## Aluminium-doped crystals: computed distance to the site's neighbours and substitution energy

Listed below are the distance to the site's neighbours and substitution energy of 17 aluminium-doped crystals. The values were calculated with UPET 0.3.1 at the PET-OMAD-S level.

```
crystal     crystal structure                                                               defect  mean distance to neighbours (Å)  substitution energy (eV)
MgZnO2                   P3m1                                           Al-doped, cell of 36 atoms                             1.81                     -2.57
Si3C                      R3m                                           Al-doped, cell of 28 atoms                             2.12                     -0.84
GaCuSe2                 I-42d                                           Al-doped, cell of 32 atoms                             2.41                     -0.56
WSiGe                      Cm                                           Al-doped, cell of 45 atoms                             2.66                     -0.51
In2Pt            antifluorite                                           Al-doped, cell of 24 atoms                             2.64                     -0.36
GaInAsP                   R3m                                           Al-doped, cell of 28 atoms                             2.45                     -0.34
SiGe4C5                    Cm                                           Al-doped, cell of 30 atoms                             1.99                     -0.19
BaCuSi2P3              P2_1/m                                           Al-doped, cell of 28 atoms                             2.38                     -0.02
Zn3SeS2                  Imm2                                           Al-doped, cell of 30 atoms                             2.35                      0.09
ZrTi2PtSi4                 Pm                                           Al-doped, cell of 32 atoms                             2.67                      0.15
WSi2                     Immm  Al-doped, −0.5% biaxial strain in the (100) plane, cell of 27 atoms                             2.62                      0.25
In4Sn3Pb                I-42m                                           Al-doped, cell of 32 atoms                             2.95                      0.33
WSiC2                  P6_3mc                                           Al-doped, cell of 32 atoms                             1.99                      0.38
HfSiC2                    R3m                                           Al-doped, cell of 48 atoms                             2.08                      0.67
MgIn7                   Fm-3m                                           Al-doped, cell of 32 atoms                             3.25                      0.71
TiSi3C4                  P3m1                                           Al-doped, cell of 32 atoms                             1.99                      1.54
TiN                 rock salt                                           Al-doped, cell of 32 atoms                             2.04                      1.65
```

For the crystals considered here, substitution energy and distance to the site's neighbours vary largely independently of each other. When the crystals are divided according to whether they contain titanium, mean substitution energies of 1.11 eV (for the 3 that do) and -0.21 eV (for the others) are obtained. The highest substitution energy is found for Al-doped TiN (1.65 eV), the lowest for Al-doped MgZnO2 (-2.57 eV). The defect energies are calculated for neutral defects, with atoms exchanged with the pure elements.